**Computed values of density of states near the Fermi level, energy above the bulk and mean nearest-neighbour distance for sheets that contain sulfur**

The table below lists the density of states near the Fermi level, energy above the bulk and mean nearest-neighbour distance of 8 sheets that contain sulfur, as calculated with optB88-vdW in CP2K.

```json
[
  {"crystal": "TaSnS4", "form": "single layer", "DOS within 0.2 eV of the Fermi level (states/eV per atom)": 0.41, "energy above the bulk (J/m²)": 0.44, "mean nearest-neighbour distance (Å)": 2.50},
  {"crystal": "Nb2PdS6", "form": "single layer", "DOS within 0.2 eV of the Fermi level (states/eV per atom)": 0.17, "energy above the bulk (J/m²)": 0.46, "mean nearest-neighbour distance (Å)": 2.43},
  {"crystal": "ZnSiS3", "form": "single layer", "DOS within 0.2 eV of the Fermi level (states/eV per atom)": 0.26, "energy above the bulk (J/m²)": 0.46, "mean nearest-neighbour distance (Å)": 2.33},
  {"crystal": "HfTaSe2S2", "form": "2 layers", "DOS within 0.2 eV of the Fermi level (states/eV per atom)": 0.38, "energy above the bulk (J/m²)": 0.47, "mean nearest-neighbour distance (Å)": 2.54},
  {"crystal": "NbS2", "form": "5 layers", "DOS within 0.2 eV of the Fermi level (states/eV per atom)": 0.97, "energy above the bulk (J/m²)": 0.48, "mean nearest-neighbour distance (Å)": 2.50},
  {"crystal": "ReMoS4", "form": "2 layers", "DOS within 0.2 eV of the Fermi level (states/eV per atom)": 0.52, "energy above the bulk (J/m²)": 0.50, "mean nearest-neighbour distance (Å)": 2.41},
  {"crystal": "TaWS4", "form": "2 layers", "DOS within 0.2 eV of the Fermi level (states/eV per atom)": 0.43, "energy above the bulk (J/m²)": 0.50, "mean nearest-neighbour distance (Å)": 2.44},
  {"crystal": "TaS2", "form": "4 layers", "DOS within 0.2 eV of the Fermi level (states/eV per atom)": 0.52, "energy above the bulk (J/m²)": 0.56, "mean nearest-neighbour distance (Å)": 2.48}
]
```

As a rule, those crystals whose density of states near the Fermi level is higher also have an energy above the bulk that is higher. Not every crystal fits. TaSnS4 has a higher density of states near the Fermi level than Nb2PdS6 (0.41 states/eV per atom against 0.17 states/eV per atom), but a lower energy above the bulk (0.44 J/m² against 0.46 J/m²).